The table contains 12 point defects in crystals that contain nitrogen together with their gap between filled and empty levels and maximum atomic spin moment, which were calculated with PBEsol in CP2K. The crystal structures used here had been relaxed beforehand with r2SCAN.

| crystal | crystal structure | defect | gap between filled and empty levels (eV) | max. spin moment of an atom (μB) |
|---|---|---|---|---|
| LiH2N | I-4 | 12.5% C | 1.5 | 0.98 |
| Al4PN3 | Pm | Si-doped, cell of 32 atoms | 0.1 | 0.44 |
| Si3Ge3N8 | Cc | N vacancy (site 6 of 8), cell of 27 atoms | 0.4 | 0.40 |
| CuBC4N4 | P-43m | Cd-doped, cell of 40 atoms | 0.0 | 0.09 |
| MgCN2 | R-3m | In-doped, cell of 64 atoms | 0.1 | 0.59 |
| HfSi2Ge2SnN8 | P1 | Si vacancy (site 2 of 2), cell of 27 atoms | 0.2 | 0.81 |
| Si5GeN8 | Cc | Si vacancy (site 3 of 5), cell of 27 atoms | 0.0 | 0.00 |
| YScInN3 | Cm | C-doped, cell of 24 atoms | 0.0 | 0.40 |
| Mg3BN3 | P4/mmm | C-doped, cell of 56 atoms | 0.0 | 0.59 |
| Mg2AlIN2 | I-4m2 | Co-doped, cell of 30 atoms | 0.7 | 2.46 |
| AlIn2N3 | P3m1 | In vacancy (site 1 of 2), cell of 23 atoms | 0.0 | 0.78 |
| AlN | wurtzite | Cd-doped, cell of 72 atoms | 0.0 | 0.22 |

Of all the crystals in the table, Co-doped Mg2AlIN2 had the largest maximum atomic spin moment (2.46 μB), and the Si vacancy in Si5GeN8 had the smallest maximum atomic spin moment (0.00 μB). I found that a larger gap between filled and empty levels usually went together with a larger maximum atomic spin moment. The trend was broken by the N vacancy in Si3Ge3N8 and the In vacancy in AlIn2N3: although the gap between filled and empty levels of the N vacancy in Si3Ge3N8 (0.4 eV) was larger than that of the In vacancy in AlIn2N3 (0.0 eV), its maximum atomic spin moment (0.40 μB) was smaller than that of the In vacancy in AlIn2N3 (0.78 μB). Splitting the table into the 3 crystals that contain magnesium and the rest gave a mean maximum atomic spin moment of 1.21 μB for the first group and 0.46 μB for the second.